# Effective electron mass, band gap, mean nearest-neighbour distance and density of crystals of space group I4/mmm that contain oxygen

Below are 10 crystals of space group I4/mmm that contain oxygen. Their effective electron mass, band gap, mean nearest-neighbour distance and density were calculated using PBE as implemented in CP2K. PBE usually gives band gaps below the measured values. PBE usually gives volumes slightly larger than measured, and so densities slightly too low. Some of these crystals exist only on paper, and calculations of this sort do not show which of them can be made.

\begin{tabular}{lrrrr}
\hline
crystal & electron mass (mₑ) & band gap (eV) & mean nearest-neighbour distance (Å) & density (g/cm³) \\
\hline
Sc2SO2 & 4.728 & 1.72 & 2.2684 & 3.588 \\
Lu2MgO4 & 0.333 & 3.08 & 2.0115 & 8.733 \\
La2MgO4 & 0.494 & 2.45 & 2.1540 & 6.200 \\
Zr2Pb3O7 & 0.405 & 2.03 & 2.2155 & 8.184 \\
Li2Ta2PbO7 & 0.463 & 2.24 & 2.0466 & 7.891 \\
SrLi2Nb2O7 & 0.412 & 1.50 & 2.0542 & 4.506 \\
KCuO & 0.586 & 1.32 & 2.1500 & 3.190 \\
KLiO & 0.496 & 1.57 & 2.1123 & 1.690 \\
Ta2PbAs2O9 & 0.468 & 2.01 & 2.0355 & 8.041 \\
Na2NiO2 & 2.630 & 1.08 & 1.9681 & 2.322 \\
\hline
\end{tabular}

Crystals with a higher density tend to have a larger band gap as well. The tendency does not hold for Zr2Pb3O7 against La2MgO4: the density is higher for Zr2Pb3O7 (8.184 g/cm³ against 6.200 g/cm³), whereas its band gap is smaller (2.03 eV against 2.45 eV).